# Crystals of space group I4/mmm, calculated net spin moment per atom, density of states near the Fermi level and degree of spin polarisation near the Fermi level

The net spin moment per atom, density of states near the Fermi level and degree of spin polarisation near the Fermi level of 13 crystals of space group I4/mmm in this table come from vdW-DF-C09 calculations in SIESTA. All geometries come from an earlier relaxation with PBEsol. The mean atomic mass follows directly from the composition and was not calculated.

```
crystal   mean atomic mass (u)  net moment per atom (μB)  DOS within 0.2 eV of the Fermi level (states/eV per atom)  degree of spin polarisation (%)
Fe4Co                     56.5                       2.3                                                        0.7                               25
Fe4Ni                     56.4                       2.2                                                        1.2                               45
MnFe4                     55.7                       1.8                                                        1.0                               44
Co4Ni3                    58.8                       1.2                                                        1.1                               71
MnGaNi2                   60.5                       1.0                                                        0.5                                4
MnNi2Cu2                  59.9                       0.7                                                        1.2                               42
BaMn2P2                   61.8                       0.5                                                        0.7                               41
CoNi2Cu2                  60.7                       0.5                                                        1.3                               67
Ni2Cu2Rh                  69.5                       0.3                                                        1.4                               51
Ni2Cu2Ir                  87.3                       0.2                                                        1.4                               48
Ni2Cu2Ru                  69.1                       0.2                                                        1.3                               45
Ni3Ag4                    86.8                       0.1                                                        0.9                               39
Ni3Cu4                    61.5                       0.1                                                        0.9                               40
```

For MnGaNi2 and Ni3Cu4 the mean atomic mass is close, 60.5 u and 61.5 u, while the net spin moment per atom is clearly apart, 1.0 μB and 0.1 μB. Where the mean atomic mass is higher, the net spin moment per atom is usually smaller. Compare Ni2Cu2Rh and Ni3Cu4: the mean atomic mass is higher for Ni2Cu2Rh (69.5 u, against 61.5 u), but the net spin moment per atom is larger (0.3 μB, against 0.1 μB). Split by whether they contain iron, the crystals give mean net spin moment per atom values of 2.1 μB (3 crystals) and 0.5 μB (the rest).